The density of states near the Fermi level and change in volume per atom of 9 point defects in crystals that contain niobium appear in the table that follows. They come from calculations with PBE, carried out in VASP.

| crystal | crystal structure | defect | DOS within 0.4 eV of the Fermi level (states/eV per atom) | change in volume (%) |
|---|---|---|---|---|
| Ta2NbC3 | Immm | 10% Mn | 0.368 | -0.9 |
| BaCaNb2O6 | P4mm | Na-doped, cell of 40 atoms | 0.252 | -0.7 |
| TaNb2N3 | Amm2 | 20% W | 0.090 | -0.5 |
| Nb4AsP3 | Pmm2 | Si-doped, cell of 32 atoms | 0.328 | -0.3 |
| TiNb2MoN4 | P-3m1 | W-doped, cell of 32 atoms | 0.404 | 0.1 |
| NbN | WC type | 25% Ta | 0.110 | 0.1 |
| Ta2Nb4C3N3 | P3m1 | 16.7% Si | 0.429 | 4.2 |
| NbC | rock salt | 25% Sn | 0.440 | 5.4 |
| NbVCN | R3m | 25% Sb | 0.434 | 7.0 |

No crystal in the table exceeds the change in volume per atom of NbVCN with 25% Sb, which is 7.0 %, and none falls below that of Ta2NbC3 with 10% Mn, which is -0.9 %. As a general tendency, where the change in volume per atom is larger, the density of states near the Fermi level is higher too. Compare NbN with 25% Ta with Ta2NbC3 with 10% Mn: NbN with 25% Ta has the larger change in volume per atom, 0.1 % as against -0.9 %, and yet its density of states near the Fermi level (0.110 states/eV per atom) is lower than that of Ta2NbC3 with 10% Mn (0.368 states/eV per atom).